**Computed maximum shift of a host atom and density of states near the Fermi level for point defects in crystals that contain platinum**

Here we look at 12 point defects in crystals that contain platinum. For each one, PBE calculations in Quantum ESPRESSO gave the maximum shift of a host atom and density of states near the Fermi level shown in the table.

| crystal | crystal structure | defect | max. shift of a host atom (Å) | DOS within 0.4 eV of the Fermi level (states/eV per atom) |
|---|---|---|---|---|
| NaLiPt4 | F-43m | Pt-on-Li antisite, cell of 24 atoms | 0.02 | 0.59 |
| AlPtMo6 | Pm-3 | Pt-on-Al antisite, cell of 32 atoms | 0.02 | 0.77 |
| CuPt | R-3m | Cu vacancy, cell of 31 atoms | 0.03 | 0.57 |
| Pt2Rh | CdI2 type | Rh vacancy, +1.5% biaxial strain in the (0001) plane, cell of 26 atoms | 0.06 | 1.64 |
| PdPtSi | half-Heusler | Pt vacancy, cell of 23 atoms | 0.06 | 0.42 |
| PtW | P4/mmm | Pt vacancy, cell of 31 atoms | 0.07 | 0.73 |
| VPt3 | Cu3Au type | B interstitial, cell of 33 atoms | 0.10 | 0.98 |
| Zn2Pt | antifluorite | H interstitial, cell of 25 atoms | 0.36 | 0.31 |
| PtSn | NiAs type | O interstitial, cell of 33 atoms | 0.43 | 0.38 |
| SrPtSi | P2_13 | Pt interstitial, cell of 25 atoms | 0.63 | 0.29 |
| Pd3Pt3Si2Ge | P-62m | Si-on-Pd antisite, cell of 27 atoms | 1.22 | 0.30 |
| Al3CuPt | P3m1 | Pt interstitial, cell of 31 atoms | 2.85 | 0.22 |

Compare the maximum shift of a host atom and density of states near the Fermi level columns: a larger maximum shift of a host atom tends to go with a lower density of states near the Fermi level. Not every pair follows this. For the B interstitial in VPt3 and the Cu vacancy in CuPt the maximum shift of a host atom is 0.10 Å and 0.03 Å, and the density of states near the Fermi level is 0.98 states/eV per atom and 0.57 states/eV per atom, so the B interstitial in VPt3 has the larger maximum shift of a host atom but the higher density of states near the Fermi level.